The table below lists the work function and density of states near the Fermi level of 10 films with (10-10) faces, all calculated with HISS in the unnamed code. The structures used here come from an earlier relaxation with r2SCAN, a different method from the one used for the values.

\begin{tabular}{lrrrr}
\hline
crystal & crystal structure & film & work function (eV) & DOS within 0.2 eV of the Fermi level (states/eV per atom) \\
\hline
Ba2Sr7(10-10) & P-3m1 & 11.6 Å & 2.42 & 1.4 \\
ZrO(10-10) & P-62m & 7.6 Å & 3.50 & 0.4 \\
Zr3Ti3SiGe2(10-10) & P-62m & 6.1 Å & 3.54 & 0.8 \\
Zr6GeBi2(10-10) & P-62m & 13.2 Å & 3.77 & 0.6 \\
ZrHfSn(10-10) & P-62m & 20.0 Å & 3.86 & 0.4 \\
MgGa3Ni4(10-10) & R-3m & 5.9 Å & 4.07 & 0.3 \\
Nb2Al3Cu(10-10) & P6\_3/mmc & 13.3 Å & 4.20 & 0.3 \\
Zn2Al7(10-10) & P-31m & 4.2 Å & 4.38 & 0.4 \\
Mo2C(10-10) & P-31m & 18.0 Å & 4.58 & 0.5 \\
CoS(10-10) & NiAs type & 5.7 Å & 5.92 & 0.2 \\
\hline
\end{tabular}

Where the work function is larger, the density of states near the Fermi level is usually lower. One pair that breaks the pattern is Mo2C(10-10) and MgGa3Ni4(10-10). Although Mo2C(10-10) has a larger work function (4.58 eV, compared with 4.07 eV for MgGa3Ni4(10-10)), its density of states near the Fermi level is higher (0.5 states/eV per atom, compared with 0.3 states/eV per atom). Zr6GeBi2(10-10) and ZrO(10-10) break the pattern too: Zr6GeBi2(10-10) has the larger work function (3.77 eV against 3.50 eV), yet its density of states near the Fermi level, at 0.6 states/eV per atom, is higher than that of ZrO(10-10) (0.4 states/eV per atom). For density of states near the Fermi level, Ba2Sr7(10-10) sits at the upper end of the table with 1.4 states/eV per atom and CoS(10-10) at the lower end with 0.2 states/eV per atom.